Table of band gaps for crystals of space group P3m1 that contain phosphorus

We calculated the band gaps of 7 crystals of space group P3m1 that contain phosphorus with TPSS, using VASP, and collected the results in the table below. The crystal structures used here had been relaxed beforehand with PBE. Unlike the other columns, the mean atomic mass is simply worked out from the formula.

| crystal | band gap (eV) | mean atomic mass (u) |
|---|---|---|
| GaInP2 | 0.783 | 61.62 |
| Hg2PBr | 0.000 | 128.01 |
| Al4As3P | 1.798 | 45.46 |
| Mg2PCl | 1.948 | 28.76 |
| Ga4As3P | 0.581 | 66.83 |
| In4As3P | 0.000 | 89.38 |
| In3As2P | 0.000 | 87.55 |

On the whole, the band gap goes down as the mean atomic mass goes up: where the mean atomic mass is higher, the band gap is mostly smaller. On average, the band gap is 0.261 eV for the 3 crystals that contain indium and 1.082 eV for all others. We can follow one group of the periodic table in the series Al4As3P 1.798 eV, Ga4As3P 0.581 eV, In4As3P 0.000 eV. With each step down, the band gap drops.